For 6 films that contain strontium, the ionisation energy, minimum direct gap and electron affinity were calculated with PBE in CP2K. The results are given below. Geometries come from a prior relaxation with r2SCAN.

```
crystal         crystal structure    film  ionisation energy (eV)  minimum direct gap (eV)  electron affinity (eV)
SrAgAs(11-20)            P6_3/mmc   4.4 Å                   3.768                      0.6                    3.13
Sr3P4(010)                   Fdd2  12.9 Å                   3.248                      0.9                    2.30
Sr2MgWO6(100)                I4/m   5.6 Å                   4.863                      2.8                    2.07
SrHfO3(001)                  Pnma  11.5 Å                   5.690                      3.7                    1.98
KSrCO3F(11-20)              P-6m2  13.1 Å                   5.401                      3.6                    1.78
BaSrF4(100)                P4/nmm   6.3 Å                   6.087                      5.2                    0.84
```

The minimum direct gap ranges from 0.6 eV for SrAgAs(11-20) to 5.2 eV for BaSrF4(100). The ionisation energy mostly increases along with the minimum direct gap, with some exceptions. The tendency does not hold for Sr3P4(010) and SrAgAs(11-20). Although Sr3P4(010) has a larger minimum direct gap (0.9 eV against 0.6 eV), its ionisation energy is lower (3.248 eV against 3.768 eV).